**Fermi velocity, density and mean nearest-neighbour distance of elemental crystals**

Calculated values of the Fermi velocity, density and mean nearest-neighbour distance for 9 elemental crystals are summarized below. The calculations used PBE+D3 as implemented in CP2K.

```
crystal,structure,mean Fermi velocity (×10⁵ m/s),density (g/cm³),mean nearest-neighbour distance (Å)
Ca,bcc,3.698,1.51,3.8583
Mg,hcp,11.157,1.78,3.1748
Se,Pm-3m,16.145,5.88,2.8152
Sb,hcp,10.315,6.71,3.1381
Sb,Pm-3m,15.658,6.71,3.1115
Zn,R-3m,14.530,7.28,2.6155
Sb,bcc,14.418,7.45,3.2784
Hg,P6/mmm,10.300,11.72,3.1898
Au,hcp,12.222,19.03,2.8711
```

As a rule, though not without exceptions, the crystals with the larger mean nearest-neighbour distances show the lower Fermi velocities. Sb (bcc) runs against this trend. Its mean nearest-neighbour distance is larger than that of Sb (hcp) (3.2784 Å against 3.1381 Å), yet its Fermi velocity is higher (14.418 ×10⁵ m/s against 10.315 ×10⁵ m/s). Although the mean nearest-neighbour distance of Sb (hcp) (3.1381 Å) is close to that of Sb (Pm-3m) (3.1115 Å), their Fermi velocities differ clearly, at 10.315 ×10⁵ m/s and 15.658 ×10⁵ m/s. The Fermi velocity ranges from 3.698 ×10⁵ m/s for Ca to 16.145 ×10⁵ m/s for Se.